For each of 12 point defects in crystals that contain sulfur, the table gives maximum gap near the Fermi level and distance to the site's neighbours. The values come from calculations with GFN1-xTB, carried out in tblite.

```json
[
  {"crystal": "WS2", "crystal structure": "–", "defect": "As-doped, sheet, cell of 36 atoms", "max. gap near the Fermi level (eV)": 2.11, "mean distance to neighbours (Å)": 2.5067},
  {"crystal": "W3MoS8", "crystal structure": "Pmm2", "defect": "12.5% P", "max. gap near the Fermi level (eV)": 0.67, "mean distance to neighbours (Å)": 2.4853},
  {"crystal": "Mo2SeS3", "crystal structure": "P3m1", "defect": "8.33% Sb", "max. gap near the Fermi level (eV)": 0.71, "mean distance to neighbours (Å)": 2.8341},
  {"crystal": "W2SeS3", "crystal structure": "P3m1", "defect": "8.33% P", "max. gap near the Fermi level (eV)": 0.64, "mean distance to neighbours (Å)": 2.4525},
  {"crystal": "Pt3Se4S2", "crystal structure": "–", "defect": "Te-doped, sheet, cell of 27 atoms", "max. gap near the Fermi level (eV)": 1.01, "mean distance to neighbours (Å)": 2.6509},
  {"crystal": "WSeS", "crystal structure": "P3m1", "defect": "25% As", "max. gap near the Fermi level (eV)": 0.33, "mean distance to neighbours (Å)": 2.5221},
  {"crystal": "Mo4Se5S3", "crystal structure": "P3m1", "defect": "Sb-doped, cell of 36 atoms", "max. gap near the Fermi level (eV)": 0.62, "mean distance to neighbours (Å)": 2.8272},
  {"crystal": "Mo2Se3S", "crystal structure": "Pmn2_1", "defect": "As-doped, cell of 24 atoms", "max. gap near the Fermi level (eV)": 0.66, "mean distance to neighbours (Å)": 2.6173},
  {"crystal": "MoS2", "crystal structure": "R3m", "defect": "12.5% As", "max. gap near the Fermi level (eV)": 0.23, "mean distance to neighbours (Å)": 2.6239},
  {"crystal": "W3Se2S4", "crystal structure": "P3m1", "defect": "Cl-doped, cell of 36 atoms", "max. gap near the Fermi level (eV)": 1.20, "mean distance to neighbours (Å)": 2.5965},
  {"crystal": "MoSeS", "crystal structure": "R3m", "defect": "As-doped, −3% biaxial strain in the (0001) plane, cell of 36 atoms", "max. gap near the Fermi level (eV)": 0.67, "mean distance to neighbours (Å)": 2.6739},
  {"crystal": "W2Se3S", "crystal structure": "P3m1", "defect": "As-doped, cell of 24 atoms", "max. gap near the Fermi level (eV)": 0.30, "mean distance to neighbours (Å)": 2.5265}
]
```

The maximum gap near the Fermi level is largest for As-doped WS2 (2.11 eV) and smallest for MoS2 with 12.5% As (0.23 eV). The data give no consistent trend of maximum gap near the Fermi level with distance to the site's neighbours.